Calculations with PBE in VASP gave effective hole mass and band gap for 9 crystals of three elements. The table collects the results. These calculations start from structures relaxed with r2SCAN. The mean atomic mass is taken from the formula, not from the calculations.

```
crystal   structure  hole mass (mₑ)  band gap (eV)  mean atomic mass (u)
CaMg3Te8        R-3             0.5            1.3                  94.5
Hf2Pb3O7     I4/mmm             0.5            2.1                  90.9
Zr2Pb3O7     I4/mmm             0.6            2.1                  76.3
LuTaO4        P-4m2             1.4            2.5                  70.0
AlIn3N4          Pc             0.3            0.5                  53.4
La2Ti2O7     Cmc2_1             4.2            2.9                  44.1
Y3NbO7         Cmcm             2.0            2.9                  42.9
AlInO3     P6_3/mmc             1.5            2.4                  38.0
AlB2P3        I-4m2             0.3            0.6                  23.6
```

- Crystals that contain oxygen number 6. Their effective hole mass averages 1.7 mₑ. The rest average 0.4 mₑ.
- Where the effective hole mass is larger, the band gap is usually larger too.
- The tendency fails for AlInO3 and LuTaO4. The effective hole mass is 1.5 mₑ for AlInO3 and 1.4 mₑ for LuTaO4. The band gap is 2.4 eV for AlInO3 and 2.5 eV for LuTaO4, so that of AlInO3 is smaller.